**Films with (010) faces: mean nearest-neighbour distance and surface energy**

The table below has 8 films with (010) faces in it. The columns are mean nearest-neighbour distance and surface energy. None of it is measured. It all comes from PET-OMat-S runs in UPET 0.3.1.

```
crystal          crystal structure    film  mean nearest-neighbour distance (Å)  surface energy (J/m²)
NiPdGe2(010)                Pmc2_1  18.0 Å                                 2.43                   1.25
Rb2Pd3Se4(010)                Fddd  11.3 Å                                 2.68                   0.61
HfSnO4(010)                   Cmmm   6.8 Å                                 2.01                   0.94
CsRbLu2Se4(010)               C2/m   8.4 Å                                 2.92                   0.37
Sr2FeO3(010)                  Immm   7.6 Å                                 2.16                   0.90
AlGaInP3(010)                   Cm   3.9 Å                                 2.35                   0.58
CrB4(010)                     Pnnm  10.9 Å                                 1.78                   4.04
CoAgSn2(010)                Pmn2_1   6.9 Å                                 2.65                   0.51
```

The surface energy runs from 0.37 J/m² for CsRbLu2Se4(010) up to 4.04 J/m² for CrB4(010). Now compare the mean nearest-neighbour distance with the surface energy. A larger mean nearest-neighbour distance mostly comes with a lower surface energy. The trend isn't perfect. Compare NiPdGe2(010) with Sr2FeO3(010). Mean nearest-neighbour distance: 2.43 Å and 2.16 Å. Surface energy: 1.25 J/m² and 0.90 J/m². So NiPdGe2(010) has the larger mean nearest-neighbour distance, but its surface energy is higher.